Below: gap between filled and empty levels, defect formation energy and outward shift of the neighbours for 11 point defects in crystals that contain cadmium, as calculated with PBEsol in VASP 6.6.1.

```json
[
  {"crystal": "ZnCdO2", "crystal structure": "P-4m2", "defect": "Zn-on-Cd antisite, −2.4% biaxial strain in the (001) plane, cell of 32 atoms", "gap between filled and empty levels (eV)": 0.000, "defect formation energy (eV)": -0.9, "mean outward shift of neighbours (Å)": -0.2},
  {"crystal": "Mg3CdF8", "crystal structure": "Pmmm", "defect": "F vacancy (site 2 of 4), cell of 35 atoms", "gap between filled and empty levels (eV)": 0.000, "defect formation energy (eV)": 6.1, "mean outward shift of neighbours (Å)": 0.3},
  {"crystal": "CdSn3Pb2Te6", "crystal structure": "P4/mmm", "defect": "Te vacancy (next to 4 Cd and 2 Sn), cell of 23 atoms", "gap between filled and empty levels (eV)": 0.000, "defect formation energy (eV)": 2.1, "mean outward shift of neighbours (Å)": -0.1},
  {"crystal": "Zn3Cd3Te4S2", "crystal structure": "P3m1", "defect": "Te-on-S antisite (next to 4 Cd), cell of 36 atoms", "gap between filled and empty levels (eV)": 0.043, "defect formation energy (eV)": 0.5, "mean outward shift of neighbours (Å)": 0.2},
  {"crystal": "CaCdO2", "crystal structure": "P4/mmm", "defect": "Cd-on-Ca antisite, cell of 32 atoms", "gap between filled and empty levels (eV)": 0.297, "defect formation energy (eV)": 4.0, "mean outward shift of neighbours (Å)": 0.0},
  {"crystal": "ZnCd2HgS4", "crystal structure": "P3m1", "defect": "Hg-on-Cd antisite (site 2 of 2), cell of 32 atoms", "gap between filled and empty levels (eV)": 0.444, "defect formation energy (eV)": 0.9, "mean outward shift of neighbours (Å)": 0.0},
  {"crystal": "CdPb2SeS2", "crystal structure": "P3m1", "defect": "Se-on-Pb antisite (next to 6 S), cell of 24 atoms", "gap between filled and empty levels (eV)": 0.510, "defect formation energy (eV)": 1.8, "mean outward shift of neighbours (Å)": -0.1},
  {"crystal": "ZnCd3Se2S2", "crystal structure": "R3m", "defect": "Zn-on-Cd antisite (site 1 of 3), cell of 32 atoms", "gap between filled and empty levels (eV)": 0.668, "defect formation energy (eV)": -0.2, "mean outward shift of neighbours (Å)": -0.1},
  {"crystal": "Cd2TeSe", "crystal structure": "P-4m2", "defect": "Se vacancy, cell of 31 atoms", "gap between filled and empty levels (eV)": 1.094, "defect formation energy (eV)": 2.8, "mean outward shift of neighbours (Å)": -0.3},
  {"crystal": "CdSe", "crystal structure": "zinc blende", "defect": "Se vacancy, cell of 31 atoms", "gap between filled and empty levels (eV)": 1.406, "defect formation energy (eV)": 2.9, "mean outward shift of neighbours (Å)": -0.5},
  {"crystal": "CdZnS2", "crystal structure": "P3m1", "defect": "S vacancy (next to 3 Cd and 1 Zn), cell of 35 atoms", "gap between filled and empty levels (eV)": 1.835, "defect formation energy (eV)": 2.0, "mean outward shift of neighbours (Å)": -0.3}
]
```

- Of the crystals in the table, the F vacancy in Mg3CdF8 had the largest outward shift of the neighbours (0.3 Å) and the Se vacancy in CdSe the smallest outward shift of the neighbours (−0.5 Å).
- A larger gap between filled and empty levels tended to go with a smaller outward shift of the neighbours in this table.
- Against this tendency, the outward shift of the neighbours of the Hg-on-Cd antisite in ZnCd2HgS4 (0.0 Å) was larger than that of the Zn-on-Cd antisite in ZnCdO2 (−0.2 Å), even though the Hg-on-Cd antisite in ZnCd2HgS4 had the larger gap between filled and empty levels (0.444 eV against 0.000 eV).
- The mean outward shift of the neighbours was −0.2 Å among the 4 crystals that contain selenium and 0.0 Å among the rest.